**Computed distance to the site's neighbours, change in volume per atom and maximum gap near the Fermi level for a set of arsenic-doped crystals that contain selenium**

Using VASP, we computed the distance to the site's neighbours, change in volume per atom and maximum gap near the Fermi level of 14 arsenic-doped crystals that contain selenium at the r2SCAN+D3(BJ) level. The results are listed in the table.

```
crystal      crystal structure                      defect  mean distance to neighbours (Å)  change in volume (%)  max. gap near the Fermi level (eV)
Sb4Te5Se                  P2/m  As-doped, cell of 40 atoms                             2.95                -1.588                                0.20
Sb2Te2Se                   P-1  As-doped, cell of 30 atoms                             2.94                -0.958                                0.24
ZrHf3Se8                  P2/m  As-doped, cell of 24 atoms                             2.64                -1.328                                0.42
InSbTe2Se                  R3m  As-doped, cell of 35 atoms                             3.01                -0.849                                0.46
MoSe2                 P6_3/mmc  As-doped, cell of 24 atoms                             2.51                -1.014                                0.61
Ga4Se3S                     Pm  As-doped, cell of 32 atoms                             2.39                -1.121                                1.19
Mo2TeSe2S                 P3m1  As-doped, cell of 24 atoms                             2.53                -1.079                                0.45
Ga3InTe2Se2               P3m1  As-doped, cell of 32 atoms                             2.46                -1.059                                0.57
HfSe2                CdI2 type  As-doped, cell of 27 atoms                             2.63                -1.700                                0.62
CuSeCN                     R3m  As-doped, cell of 32 atoms                             1.87                -0.704                                1.93
Ga2SeS                     R3m  As-doped, cell of 32 atoms                             2.39                -0.324                                1.28
Zr3Se4S2                 P-3m1  As-doped, cell of 36 atoms                             2.66                -0.499                                0.33
InSe                       R3m  As-doped, cell of 28 atoms                             2.60                -0.590                                0.54
Se                      P3_121  As-doped, cell of 27 atoms                             2.42                -3.153                                0.51
```

For the majority of entries, a crystal whose distance to the site's neighbours is larger than that of another has a smaller maximum gap near the Fermi level. For As-doped HfSe2 and As-doped Se the trend is reversed: As-doped HfSe2 has the larger distance to the site's neighbours of the two (2.63 Å against 2.42 Å), while its maximum gap near the Fermi level is larger (0.62 eV against 0.51 eV). The 3 crystals that contain antimony have a mean maximum gap near the Fermi level of 0.30 eV, compared with 0.77 eV for the remaining crystals. A comparison of As-doped Ga2SeS and As-doped Se reveals a clear difference in maximum gap near the Fermi level (1.28 eV and 0.51 eV) despite nearly equal values of the distance to the site's neighbours (2.39 Å and 2.42 Å).